The table below lists 9 films with (110) faces with their surface energy and density of states near the Fermi level, all calculated with PBEsol in Quantum ESPRESSO.

| crystal | crystal structure | film | surface energy (J/m²) | DOS within 0.2 eV of the Fermi level (states/eV per atom) |
|---|---|---|---|---|
| NiPtSiGe(110) | P4mm | 9.5 Å | 0.8 | 0.2 |
| ZrAlC2(110) | P4/mmm | 4.6 Å | 1.2 | 0.4 |
| ScAlAg2(110) | Heusler | 9.2 Å | 1.4 | 0.5 |
| ZrTiSi4(110) | F222 | 8.5 Å | 2.3 | 0.6 |
| Mn2CoAu(110) | P4/mmm | 6.3 Å | 1.9 | 0.7 |
| BeOs2Si(110) | Heusler | 8.1 Å | 2.7 | 0.7 |
| TaAlNiRu(110) | P4mm | 8.4 Å | 2.2 | 0.7 |
| TiNbRu2(110) | Heusler | 4.4 Å | 2.4 | 0.9 |
| Ni2Mo(110) | Immm | 6.3 Å | 2.6 | 0.9 |

There is a tendency for the density of states near the Fermi level to be higher where the surface energy is higher. ZrTiSi4(110) has a higher surface energy than Mn2CoAu(110) (2.3 J/m² vs. 1.9 J/m²), yet the density of states near the Fermi level of ZrTiSi4(110) is lower: 0.6 states/eV per atom vs. 0.7 states/eV per atom. The same happens with BeOs2Si(110) and TiNbRu2(110). Although BeOs2Si(110) has the higher surface energy, 2.7 J/m² against 2.4 J/m², its density of states near the Fermi level of 0.7 states/eV per atom is lower than that of TiNbRu2(110), which is 0.9 states/eV per atom.